Calculations with PBE+D3(BJ) in VASP gave the volume per atom, band gap and static permittivity of 16 crystals that contain nitrogen. These values are collected in the table.

<table>
<tr><th>crystal</th><th>volume per atom (Å³)</th><th>band gap (eV)</th><th>static relative permittivity</th></tr>
<tr><td>CaMgHN (I4_1md)</td><td>13.0</td><td>1.6</td><td>30</td></tr>
<tr><td>ZrHf2TiBr4N4 (Fmm2)</td><td>20.4</td><td>1.4</td><td>24</td></tr>
<tr><td>ZrNCl (Pmmn)</td><td>19.5</td><td>1.8</td><td>18</td></tr>
<tr><td>Zr2BrN2Cl (Pmm2)</td><td>20.5</td><td>1.8</td><td>17</td></tr>
<tr><td>ZrBrN (Pmmn)</td><td>21.4</td><td>1.8</td><td>17</td></tr>
<tr><td>ZrHfBr2N2 (Pmm2)</td><td>21.2</td><td>1.9</td><td>16</td></tr>
<tr><td>HfBrN (Pmmn)</td><td>21.0</td><td>2.1</td><td>15</td></tr>
<tr><td>HfNCl (R-3m)</td><td>16.8</td><td>2.2</td><td>11</td></tr>
<tr><td>KH2N (P4_2/ncm)</td><td>12.5</td><td>2.6</td><td>10</td></tr>
<tr><td>SiGeN2 (R3m)</td><td>13.2</td><td>1.7</td><td>10</td></tr>
<tr><td>LiAsNF (R3m)</td><td>12.1</td><td>1.5</td><td>10</td></tr>
<tr><td>AlBPN (R3m)</td><td>11.4</td><td>0.8</td><td>10</td></tr>
<tr><td>MgSiN2 (R3m)</td><td>10.8</td><td>1.6</td><td>9</td></tr>
<tr><td>NaH2N (P4_2/ncm)</td><td>9.2</td><td>2.6</td><td>7</td></tr>
<tr><td>HgH4C4N2Cl2 (C2/m)</td><td>13.2</td><td>2.3</td><td>7</td></tr>
<tr><td>LiH2N (P4_2/ncm)</td><td>7.0</td><td>3.5</td><td>6</td></tr>
</table>

In most pairs of crystals, the one with the higher static permittivity also has the larger volume per atom. CaMgHN is an exception. Its static permittivity is higher than that of HfBrN, 30 against 15. Yet its volume per atom is smaller, 13.0 Å³ against 21.0 Å³. For CaMgHN, the static permittivity is 30. No other crystal here reaches that. At the other end stands LiH2N, with 6. The mean static permittivity is 18 for the 5 crystals that contain zirconium. It is 11 for the remaining ones.